## Calculated distance to the site's neighbours, change in volume per atom and substitution energy for point defects in crystals that contain gallium

The table below lists the distance to the site's neighbours, change in volume per atom and substitution energy of 15 point defects in crystals that contain gallium, which I calculated with PET-OMat-S+D3(BJ) in UPET 0.3.1.

```json
[
  {"crystal": "Ga6As5P", "crystal structure": "P3m1", "defect": "Be-doped, cell of 36 atoms", "mean distance to neighbours (Å)": 2.26, "change in volume (%)": -1.7, "substitution energy (eV)": 0.595},
  {"crystal": "AlGaIn2SbAs3", "crystal structure": "Pm", "defect": "Fe-doped, cell of 32 atoms", "mean distance to neighbours (Å)": 2.43, "change in volume (%)": -0.9, "substitution energy (eV)": 1.750},
  {"crystal": "Ga3InSe3S", "crystal structure": "P3m1", "defect": "Hg-doped, cell of 32 atoms", "mean distance to neighbours (Å)": 2.59, "change in volume (%)": -0.7, "substitution energy (eV)": 1.148},
  {"crystal": "GaInSe2", "crystal structure": "P3m1", "defect": "Zn-doped, cell of 32 atoms", "mean distance to neighbours (Å)": 2.52, "change in volume (%)": -0.4, "substitution energy (eV)": 0.426},
  {"crystal": "Ga2SeS", "crystal structure": "P6_3mc", "defect": "As-doped, −1.5% biaxial strain in the (0001) plane, cell of 32 atoms", "mean distance to neighbours (Å)": 2.40, "change in volume (%)": -0.2, "substitution energy (eV)": 1.799},
  {"crystal": "Ga6SbAs5", "crystal structure": "R3", "defect": "Si-doped, cell of 24 atoms", "mean distance to neighbours (Å)": 2.43, "change in volume (%)": -0.2, "substitution energy (eV)": 1.133},
  {"crystal": "GaSe", "crystal structure": "P-6m2", "defect": "W-doped, cell of 32 atoms", "mean distance to neighbours (Å)": 2.45, "change in volume (%)": -0.1, "substitution energy (eV)": 3.754},
  {"crystal": "Ga4InAs3P2", "crystal structure": "R3m", "defect": "Pb-doped, cell of 40 atoms", "mean distance to neighbours (Å)": 2.68, "change in volume (%)": 0.6, "substitution energy (eV)": 1.060},
  {"crystal": "Ga2TeSe", "crystal structure": "R3m", "defect": "Cl-doped, −1.2% biaxial strain in the (0001) plane, cell of 28 atoms", "mean distance to neighbours (Å)": 2.63, "change in volume (%)": 0.6, "substitution energy (eV)": -0.095},
  {"crystal": "Ga2S3", "crystal structure": "P6_1", "defect": "Se-doped, cell of 30 atoms", "mean distance to neighbours (Å)": 2.44, "change in volume (%)": 0.8, "substitution energy (eV)": 0.391},
  {"crystal": "GaN", "crystal structure": "zinc blende", "defect": "Ru-doped, cell of 32 atoms", "mean distance to neighbours (Å)": 1.99, "change in volume (%)": 0.9, "substitution energy (eV)": 4.470},
  {"crystal": "Ga3Sb2P", "crystal structure": "P3m1", "defect": "Se-doped, cell of 36 atoms", "mean distance to neighbours (Å)": 2.65, "change in volume (%)": 1.5, "substitution energy (eV)": -0.180},
  {"crystal": "Ga4Se3S", "crystal structure": "P3m1", "defect": "Te-doped, cell of 32 atoms", "mean distance to neighbours (Å)": 2.62, "change in volume (%)": 1.6, "substitution energy (eV)": 0.681},
  {"crystal": "Al2GaB3P3N3", "crystal structure": "P-62m", "defect": "Pb-doped, cell of 36 atoms", "mean distance to neighbours (Å)": 2.09, "change in volume (%)": 1.9, "substitution energy (eV)": 4.094},
  {"crystal": "K3GaO3", "crystal structure": "C2/m", "defect": "Ba-doped, cell of 28 atoms", "mean distance to neighbours (Å)": 2.75, "change in volume (%)": 2.1, "substitution energy (eV)": -0.337}
]
```

As a rule in this table, a higher substitution energy goes together with a smaller distance to the site's neighbours. An exception is W-doped GaSe: its substitution energy is higher than that of Be-doped Ga6As5P (3.754 eV against 0.595 eV), yet its distance to the site's neighbours is larger (2.45 Å against 2.26 Å).

Defect energies are for neutral defects, with atoms exchanged with the pure elements.